Listed below are 8 crystals that contain bismuth together with their minimum direct gap, mean nearest-neighbour distance and minimum optical phonon frequency. These quantities were computed at the rVV10 level, and the unnamed code was used for all calculations.

<table>
<tr><th>crystal</th><th>structure</th><th>minimum direct gap (eV)</th><th>mean nearest-neighbour distance (Å)</th><th>min. optical phonon at Γ (cm⁻¹)</th></tr>
<tr><td>GeBiSbTe4</td><td>R-3m</td><td>0.390</td><td>3.0713</td><td>-25.05</td></tr>
<tr><td>BiTeI</td><td>P3m1</td><td>1.027</td><td>3.1721</td><td>58.71</td></tr>
<tr><td>BiSb3Te2Se4</td><td>Cm</td><td>0.240</td><td>2.9591</td><td>39.08</td></tr>
<tr><td>BiSBr</td><td>Pnma</td><td>1.824</td><td>2.8062</td><td>25.73</td></tr>
<tr><td>BiTeBr</td><td>P6_3mc</td><td>0.942</td><td>3.1006</td><td>20.16</td></tr>
<tr><td>GeBiSbTe4</td><td>R3m</td><td>0.366</td><td>3.0581</td><td>34.45</td></tr>
<tr><td>BiBr</td><td>C2/m</td><td>0.349</td><td>2.9941</td><td>24.06</td></tr>
<tr><td>Bi2Te3</td><td>R-3m</td><td>0.229</td><td>3.1590</td><td>38.02</td></tr>
</table>

The minimum direct gap ranges from 0.229 eV for Bi2Te3 to 1.824 eV for BiSBr. No clear relation between the minimum optical phonon frequency and the minimum direct gap is apparent in this table. As is conventional, imaginary phonon frequencies are reported as negative numbers in the table. A structure for which such a frequency is found is not stable in this form.